## Comparison of effective hole mass and minimum direct gap across crystals that contain carbon

The values of effective hole mass and minimum direct gap shown here for 7 crystals that contain carbon come from TASK calculations carried out in VASP. The geometries used here come from an earlier relaxation with HSE06+D3. The mean atomic mass depends only on the formula, so it is not an outcome of the calculations.

| crystal | mean atomic mass (u) | hole mass (mₑ) | minimum direct gap (eV) |
|---|---|---|---|
| H4CN2O (P-42_1m) | 7.51 | 5.6 | 7.3 |
| CSO (R3m) | 20.02 | 5.1 | 6.1 |
| CO2 (Cmce) | 14.67 | 3.6 | 9.5 |
| SeCO (R3m) | 35.66 | 3.4 | 5.4 |
| H4CN2O (Pnma) | 7.51 | 2.8 | 6.9 |
| H4CSN2 (Pmc2_1) | 9.51 | 1.9 | 4.5 |
| Te2C (P4_2/mnm) | 89.07 | 0.8 | 2.4 |

Of all the entries, CO2 comes out with the largest minimum direct gap (9.5 eV) and Te2C with the smallest minimum direct gap (2.4 eV). On the whole, crystals with a larger effective hole mass also have a larger minimum direct gap, though the trend is not strict. Comparing H4CN2O (P-42_1m) and CO2 shows an exception. The effective hole mass is larger for H4CN2O (P-42_1m) (5.6 mₑ) than for CO2 (3.6 mₑ). The minimum direct gap, however, is smaller for H4CN2O (P-42_1m) (7.3 eV) than for CO2 (9.5 eV).